For 6 crystals of space group R-3m that contain phosphorus, the density of states near the Fermi level and volume per atom were calculated with LDA using SIESTA, and the results are given below.

```
crystal   DOS within 0.2 eV of the Fermi level (states/eV per atom)  volume per atom (Å³)
Ta2Nb3P5                                                        0.6                  15.6
AlInP2                                                          0.5                  18.0
Al2PBr                                                          0.4                  19.6
Zn6As3P                                                         0.2                  19.0
SnP                                                             0.1                  25.5
GeP                                                             0.1                  20.6
```

Across the table, the volume per atom tends to be smaller in crystals whose density of states near the Fermi level is higher. The tendency does not hold for Al2PBr and Zn6As3P. Although the density of states near the Fermi level of Al2PBr, 0.4 states/eV per atom, is higher than that of Zn6As3P, 0.2 states/eV per atom, its volume per atom of 19.6 Å³ is larger than the 19.0 Å³ of Zn6As3P.